We calculated the net spin moment per atom and degree of spin polarisation near the Fermi level of 9 crystals of space group I-42m with r2SCAN in GPAW. The table collects the results. The mean atomic mass follows from the formula and is not a calculated result.

```
crystal	net moment per atom (μB)	mean atomic mass (u)	degree of spin polarisation (%)
BaCaRu2O6	0.40	47.55	92.1
KLaRu2O6	0.40	47.61	92.0
RbV2BiO6	0.20	49.23	100.0
CrCu2SnS4	0.50	53.25	99.8
CaRu2PbO6	0.40	54.54	80.8
Cu3BiO4	0.12	57.95	55.7
MnCu2SnSe4	0.62	77.08	19.7
CoCu2SnSe4	0.37	77.58	4.9
CoCu2PbSe4	0.32	88.64	23.2
```

Among these crystals, RbV2BiO6 has the highest degree of spin polarisation near the Fermi level, at 100.0 %, and CoCu2SnSe4 the lowest degree of spin polarisation near the Fermi level, at 4.9 %. As a tendency, a lower mean atomic mass is found together with a higher degree of spin polarisation near the Fermi level. RbV2BiO6 runs against this tendency: its degree of spin polarisation near the Fermi level is higher than that of BaCaRu2O6 (100.0 % vs. 92.1 %), but its mean atomic mass is higher (49.23 u vs. 47.55 u). CrCu2SnS4 is a further exception: its degree of spin polarisation near the Fermi level is higher than that of KLaRu2O6 (99.8 % vs. 92.0 %), yet its mean atomic mass is higher than that of KLaRu2O6 (53.25 u vs. 47.61 u). The mean degree of spin polarisation near the Fermi level is 15.9 % for the 3 crystals that contain selenium and 86.7 % for the others.